For 10 crystals of three elements, the density and mean nearest-neighbour distance were calculated with LDA, using SIESTA, and are collected in the following table. The mean atomic mass in the table was not calculated but follows from the formula of each crystal.

<table>
<tr><th>crystal</th><th>density (g/cm³)</th><th>mean nearest-neighbour distance (Å)</th><th>mean atomic mass (u)</th></tr>
<tr><td>BiSbTe3 (Immm)</td><td>7.506</td><td>3.1050</td><td>142.71</td></tr>
<tr><td>Sn4PbTe5 (I4/mmm)</td><td>7.016</td><td>3.1305</td><td>132.00</td></tr>
<tr><td>SrNi2Ge2 (I4/mmm)</td><td>6.977</td><td>2.5023</td><td>70.05</td></tr>
<tr><td>Zr3HfSe8 (P-43m)</td><td>6.532</td><td>2.6427</td><td>90.33</td></tr>
<tr><td>In2TeSe (P3m1)</td><td>5.822</td><td>2.7288</td><td>109.05</td></tr>
<tr><td>SnSb2O6 (R3)</td><td>5.798</td><td>2.0538</td><td>50.91</td></tr>
<tr><td>Mo2SeS3 (Cm)</td><td>5.776</td><td>2.4100</td><td>61.18</td></tr>
<tr><td>MgNiO2 (R-3m)</td><td>5.418</td><td>2.0639</td><td>28.75</td></tr>
<tr><td>CaInAs (P6_3/mmc)</td><td>5.339</td><td>3.0241</td><td>76.61</td></tr>
<tr><td>NaLi2S3 (Amm2)</td><td>2.080</td><td>2.3994</td><td>22.18</td></tr>
</table>

A tendency can be seen for the mean atomic mass to be higher where the density is higher. An exception is seen with SnSb2O6 and CaInAs: SnSb2O6 has the higher density (5.798 g/cm³ against 5.339 g/cm³), yet its mean atomic mass (50.91 u) is lower than that of CaInAs (76.61 u). That CaInAs is less dense than SnSb2O6, despite its heavier atoms, follows from the room they take up: 23.827 Å³ per atom, compared with 14.583 Å³. Density equals mean atomic mass divided by volume per atom, and the difference in volume is the larger effect here. The 3 crystals that contain tellurium have a mean density of 6.781 g/cm³, and the others one of 5.417 g/cm³.